### Calculated volume per atom, melting point and Young's modulus of crystals of two elements

For 8 crystals of two elements, the volume per atom, melting point and Young's modulus were calculated with r2SCAN, using VASP. The results are given in the table below. A machine-learned potential gave a first melting point, which was then corrected to r2SCAN.

```
crystal     structure  volume per atom (Å³)  melting point (K)  Young's modulus (GPa)
CsCl        CsCl type                  35.5              734.3                     28
Ca2Si    antifluorite                  30.7             1461.3                     66
SrPd2     cubic Laves                  20.3             1516.2                     93
Al2Pt    antifluorite                  17.1             1809.5                    122
CaPt2     cubic Laves                  18.7             2146.7                    166
HfAl3      Cu3Au type                  16.7             1729.2                    181
ZrRu        CsCl type                  17.3             2421.9                    234
NbSi2          I4/mmm                  14.7             1795.3                    336
```

Of the crystals in the table, NbSi2 has the highest Young's modulus, at 336 GPa, and CsCl has the lowest, at 28 GPa. In most cases, a higher Young's modulus goes together with a smaller volume per atom. Compare CaPt2 and Al2Pt: the Young's modulus is higher for CaPt2 (166 GPa as opposed to 122 GPa), yet the volume per atom of CaPt2 is larger, at 18.7 Å³ against 17.1 Å³.